The following table holds results for 8 point defects in crystals that contain tantalum, namely their density of states near the Fermi level and maximum shift of a host atom. These were computed with PBE in GPAW 26.7.0.

```
crystal   crystal structure                                                             defect  DOS within 0.4 eV of the Fermi level (states/eV per atom)  max. shift of a host atom (Å)
TaSiC2                 P3m1                         C vacancy (next to 4 Ta), cell of 31 atoms                                                      0.262                          0.260
HfTaNbC3               P3m1                                   C interstitial, cell of 25 atoms                                                      0.275                          0.333
Ta3NbC4              P4/mmm                         Ta vacancy (site 2 of 2), cell of 31 atoms                                                      0.315                          0.086
TaNbAl6                C2/m  Ta-on-Al antisite (next to 8 Al, 3 Nb and 1 Ta), cell of 24 atoms                                                      0.323                          0.049
TaNb2C3               P-3m1                                Ta-on-Nb antisite, cell of 24 atoms                                                      0.342                          0.011
TaNb3C4               P-6m2                                  Nb interstitial, cell of 33 atoms                                                      0.403                          0.162
TaWMo                  P3m1                                Mo-on-Ta antisite, cell of 27 atoms                                                      0.498                          0.036
Ta2VOs              Heusler                                 V-on-Ta antisite, cell of 32 atoms                                                      0.679                          0.041
```

The largest maximum shift of a host atom in the table belongs to the C interstitial in HfTaNbC3 (0.333 Å), and the smallest to the Ta-on-Nb antisite in TaNb2C3 (0.011 Å). Across most of the table, the crystals with a larger maximum shift of a host atom are the ones with a lower density of states near the Fermi level. The Ta-on-Al antisite in TaNbAl6 and the Nb interstitial in TaNb3C4 are one counterexample. The maximum shift of a host atom of the Nb interstitial in TaNb3C4 (0.162 Å) is larger than that of the Ta-on-Al antisite in TaNbAl6 (0.049 Å), but the density of states near the Fermi level of the Nb interstitial in TaNb3C4 (0.403 states/eV per atom) is higher than that of the Ta-on-Al antisite in TaNbAl6 (0.323 states/eV per atom). A further exception concerns the V-on-Ta antisite in Ta2VOs and the Ta-on-Nb antisite in TaNb2C3. The V-on-Ta antisite in Ta2VOs has the larger maximum shift of a host atom of the two (0.041 Å against 0.011 Å), yet its density of states near the Fermi level of 0.679 states/eV per atom is higher than the 0.342 states/eV per atom of the Ta-on-Nb antisite in TaNb2C3.